**Calculated minimum direct gap, ionisation energy and electron affinity of films with (11-20) faces**

For 9 films with (11-20) faces, the table gives the minimum direct gap, ionisation energy and electron affinity as calculated with PBE in CP2K 2026.2. The structures used here are those relaxed with PBEsol.

```
crystal              crystal structure                    film  minimum direct gap (eV)  ionisation energy (eV)  electron affinity (eV)
K2ZnCdBi2(11-20)                 P-6m2                   7.2 Å                      0.2                    3.68                     3.5
Sc5Al3In2N10(11-20)                  –  8 Å, In at the surface                      0.5                    3.62                     3.3
TiSiC2(11-20)                   P6_3mc                   8.1 Å                      0.6                    4.32                     3.7
In3AsPN(11-20)                    P3m1                   6.0 Å                      0.7                    5.02                     4.5
GaBSb2(11-20)                      R3m                   8.0 Å                      0.7                    4.58                     4.2
In3Sb2As(11-20)                   P3m1                   9.0 Å                      0.8                    4.67                     3.9
ScAl2InN4(11-20)                  P3m1                   5.0 Å                      1.3                    4.70                     3.5
AlGaIn2O6(11-20)                   R-3                  10.5 Å                      1.4                    6.67                     5.2
ZnSiN2(11-20)                      R3m                   4.6 Å                      1.5                    5.60                     4.5
```

Highest value of minimum direct gap: ZnSiN2(11-20), 1.5 eV. Lowest value: K2ZnCdBi2(11-20), 0.2 eV. A larger minimum direct gap generally goes with a higher ionisation energy. An exception: In3Sb2As(11-20), with a larger minimum direct gap than In3AsPN(11-20) (0.8 eV against 0.7 eV), has an ionisation energy of 4.67 eV, which is lower than the 5.02 eV of In3AsPN(11-20).